Computed surface energy and mean nearest-neighbour distance for films that contain palladium

In this table, 7 films that contain palladium appear with their surface energy and mean nearest-neighbour distance. None of the numbers were measured. All were calculated with PET-OMat-S in UPET.

```
crystal,crystal structure,film,surface energy (J/m²),mean nearest-neighbour distance (Å)
Li2AlPd(110),F-43m,4.3 Å,0.79,2.53
Ni5Pd2(100),C2/m,4.0 Å,2.04,2.42
PdGe(100),Pnma,11.4 Å,1.19,2.52
Mn2CoPd(110),P4/mmm,4.1 Å,1.78,2.49
CePdBi(110),half-Heusler,4.9 Å,0.59,2.80
FeCoPd(100),I4mm,5.6 Å,1.77,2.41
CoPd(11-20),R-3m,7.9 Å,1.68,2.51
```

The highest surface energy in the table belongs to Ni5Pd2(100), at 2.04 J/m², and the lowest to CePdBi(110), at 0.59 J/m². Sorting by surface energy brings out a trend: the mean nearest-neighbour distance is mostly smaller where the surface energy is higher, even if not in every case. One exception is Ni5Pd2(100): its surface energy is higher than that of FeCoPd(100) (2.04 J/m² against 1.77 J/m²), yet its mean nearest-neighbour distance is larger, at 2.42 Å against 2.41 Å.